# C-axis Drude plasma energy, minimum optical phonon frequency and maximum zone-centre phonon frequency without LO shift of crystals of two elements

Using VASP, I obtained the c-axis Drude plasma energy, minimum optical phonon frequency and maximum zone-centre phonon frequency without LO shift of 10 crystals of two elements at the PBE+D3(BJ) level. These calculated values are listed in the table.

| crystal | structure | c-axis Drude plasma energy (eV) | min. optical phonon at Γ (cm⁻¹) | max. phonon at Γ, no LO shift (cm⁻¹) |
|---|---|---|---|---|
| FeS | P4/nmm | 1.2 | 256.7 | 420 |
| TiSe2 | CdI2 type | 2.2 | 140.4 | 313 |
| VTe2 | CdI2 type | 2.0 | 108.7 | 291 |
| GeSe2 | CdI2 type | 1.8 | 112.8 | 275 |
| Ca2P | R-3m | 1.9 | 159.1 | 260 |
| NbTe2 | CdI2 type | 2.9 | 112.6 | 259 |
| PtSe2 | CdI2 type | 2.6 | 160.1 | 216 |
| RhTe2 | CdI2 type | 4.7 | 116.3 | 197 |
| GaAg | WC type | 7.8 | 83.1 | 192 |
| PdTe2 | CdI2 type | 5.6 | 74.1 | 183 |

The c-axis Drude plasma energy ranges from 1.2 eV for FeS to 7.8 eV for GaAg. On the whole, the c-axis Drude plasma energy falls as the maximum zone-centre phonon frequency without LO shift rises: where the maximum zone-centre phonon frequency without LO shift is higher, the c-axis Drude plasma energy is mostly lower. I find a departure from this tendency in TiSe2 and GeSe2. The maximum zone-centre phonon frequency without LO shift is 313 cm⁻¹ for TiSe2 and 275 cm⁻¹ for GeSe2, so it is higher for TiSe2, yet the c-axis Drude plasma energy of TiSe2, 2.2 eV, is higher than the 1.8 eV of GeSe2.